The values in this table come from LAK calculations in VASP 6.6.1 and cover the ionisation energy, electron affinity and minimum direct gap of 9 sheets that contain selenium. Before these calculations, we relax all crystal structures with r2SCAN+D3(BJ).

```
crystal                              form  ionisation energy (eV)  electron affinity (eV)  minimum direct gap (eV)
ZrSn3Se8                         2 layers                     6.4                    5.58                     0.90
ZrPtSn2Se8                   single layer                     6.1                    5.31                     0.86
ZrSeS                            2 layers                     6.3                    5.21                     1.08
Sn2Se3S                          2 layers                     6.4                    5.06                     1.40
ZrHf4Se10                    single layer                     6.0                    4.88                     1.09
Sb2Te2Se                     single layer                     5.0                    4.12                     0.94
Sb4Te5Se                     single layer                     4.8                    4.01                     1.00
W2TeSe3                          2 layers                     5.3                    3.86                     1.47
GaSe        turned 180°, Se over a hollow                     5.7                    3.39                     2.44
```

The table shows a tendency for the minimum direct gap to decrease as the electron affinity increases. Sn2Se3S departs from this tendency: its electron affinity is larger than that of Sb4Te5Se (5.06 eV against 4.01 eV), yet its minimum direct gap is larger (1.40 eV against 1.00 eV). For the 4 crystals that contain zirconium, the mean minimum direct gap comes to 0.98 eV. The remaining crystals average 1.45 eV. The minimum direct gap ranges from 0.86 eV for ZrPtSn2Se8 to 2.44 eV for GaSe.